The formation energy and band gap of crystals of space group Pmc2_1 that contain selenium

In this table you will find 14 crystals of space group Pmc2_1 that contain selenium. I computed their formation energy and band gap with PBEsol, running GPAW 26.7.0.

```json
[
  {"crystal": "Sn2TeSe", "formation energy (eV/atom)": -0.3247, "band gap (eV)": 0.00},
  {"crystal": "Ge2SeS", "formation energy (eV/atom)": -0.2552, "band gap (eV)": 0.47},
  {"crystal": "Zn2SeS", "formation energy (eV/atom)": -0.7397, "band gap (eV)": 1.64},
  {"crystal": "FeGeSeS", "formation energy (eV/atom)": -0.0592, "band gap (eV)": 0.00},
  {"crystal": "Zn2TeSe", "formation energy (eV/atom)": -0.5159, "band gap (eV)": 1.07},
  {"crystal": "Cd2TeSe", "formation energy (eV/atom)": -0.4610, "band gap (eV)": 0.48},
  {"crystal": "MgCdSe2", "formation energy (eV/atom)": -0.8889, "band gap (eV)": 1.51},
  {"crystal": "GePbSeS", "formation energy (eV/atom)": -0.4105, "band gap (eV)": 0.71},
  {"crystal": "Hg2TeSe", "formation energy (eV/atom)": -0.1882, "band gap (eV)": 0.00},
  {"crystal": "Fe2SeS", "formation energy (eV/atom)": -0.3123, "band gap (eV)": 0.00},
  {"crystal": "La4Se3SO2", "formation energy (eV/atom)": -2.6023, "band gap (eV)": 1.72},
  {"crystal": "Pb2TeSe", "formation energy (eV/atom)": -0.3762, "band gap (eV)": 0.00},
  {"crystal": "ZnCdSe2", "formation energy (eV/atom)": -0.6065, "band gap (eV)": 0.79},
  {"crystal": "Ti2SeS", "formation energy (eV/atom)": -1.3593, "band gap (eV)": 0.00}
]
```

The formation energy ranges from −2.6023 eV/atom for La4Se3SO2 up to −0.0592 eV/atom for FeGeSeS. If I compare two crystals from the table, the one with the larger band gap more often than not has the lower formation energy. Compare GePbSeS and Ti2SeS. The band gap is 0.71 eV for GePbSeS and 0.00 eV for Ti2SeS, the formation energy −0.4105 eV/atom and −1.3593 eV/atom. Here the crystal with the larger band gap has the higher formation energy, contrary to the trend. Ge2SeS and Pb2TeSe break the tendency too. I get a larger band gap for Ge2SeS (0.47 eV, compared with 0.00 eV for Pb2TeSe), but the formation energy of Ge2SeS is higher, at −0.2552 eV/atom compared with −0.3762 eV/atom. Down the group, the formation energy goes up without a break: Zn2TeSe −0.5159 eV/atom, Cd2TeSe −0.4610 eV/atom, Hg2TeSe −0.1882 eV/atom. Whether all of these crystals can actually be made is not something these calculations reveal, and some are known only on paper.